# Films with (001) faces: mean nearest-neighbour distance and surface energy

The table contains 11 films with (001) faces together with their mean nearest-neighbour distance and surface energy, which were calculated with EAM in LAMMPS.

\begin{tabular}{lrrrr}
\hline
crystal & crystal structure & film & mean nearest-neighbour distance (Å) & surface energy (J/m²) \\
\hline
Nb(001) & bcc & 4.9 Å & 2.7755 & 2.4 \\
Pd(001) & fcc & 7.7 Å & 2.6909 & 1.4 \\
WMo(001) & Imma & 4.5 Å & 2.6806 & 2.4 \\
Fe3Ni4(001) & C2/m & 17.4 Å & 2.4253 & 1.9 \\
ZrNi(001) & Cmcm & 10.2 Å & 2.6256 & 2.0 \\
WMo2(001) & Fmmm & 20.0 Å & 2.7262 & 2.1 \\
Al2Cu(001) & Immm & 12.4 Å & 2.6097 & 1.1 \\
Zr(001) & fcc & 9.1 Å & 3.2101 & 1.4 \\
NiCu(001) & P4/nmm & 21.1 Å & 2.5181 & 2.2 \\
Au2Pd(001) & Cmcm & 10.3 Å & 2.7712 & 1.2 \\
TaW2(001) & Fmmm & 13.6 Å & 2.7591 & 2.5 \\
\hline
\end{tabular}

At the top end, the mean nearest-neighbour distance of Zr(001) was 3.2101 Å. At the bottom end was Fe3Ni4(001), with a mean nearest-neighbour distance of 2.4253 Å. Across the table, the mean nearest-neighbour distance did not follow the surface energy in any clear way.